# Calculated electron affinity and band gap for films that contain tellurium

For 12 films that contain tellurium, electron affinity and band gap were calculated with LDA in GPAW 26.7.0 and are given in the table. The structures used here came from an earlier relaxation with PBEsol.

```
crystal	crystal structure	film	electron affinity (eV)	band gap (eV)
Bi4Te3S3(010)	Cm	4.2 Å	3.5	1.278
Sn2TeS(010)	Cm	4.3 Å	3.8	1.078
MgZn2CdTe4(010)	Cm	8.8 Å	3.8	1.793
TlBiTeSe(11-20)	R3m	4.4 Å	3.8	1.161
Pb2TeSe(11-20)	R-3m	8.9 Å	3.9	0.903
PbTe(001)	rock salt	9.7 Å	4.0	0.715
LiInTe2(11-20)	P3m1	6.8 Å	4.3	1.112
HgCdTe2(11-20)	P3m1	9.2 Å	4.3	1.110
HgTe(110)	–	12 Å, Te at the surface	4.6	0.361
AlAuTe2(11-20)	P3m1	6.6 Å	4.7	0.540
RhAsTe(001)	P2_13	6.2 Å	4.8	0.298
In4Te3O3(010)	Cm	6.3 Å	5.1	0.492
```

In band gap, the table spanned 0.298 eV (RhAsTe(001)) to 1.793 eV (MgZn2CdTe4(010)). A tendency showed between electron affinity and band gap: as one rose, the other mostly fell. Against this tendency, LiInTe2(11-20) had a larger electron affinity than Pb2TeSe(11-20) (4.3 eV and 3.9 eV) but a larger band gap (1.112 eV and 0.903 eV).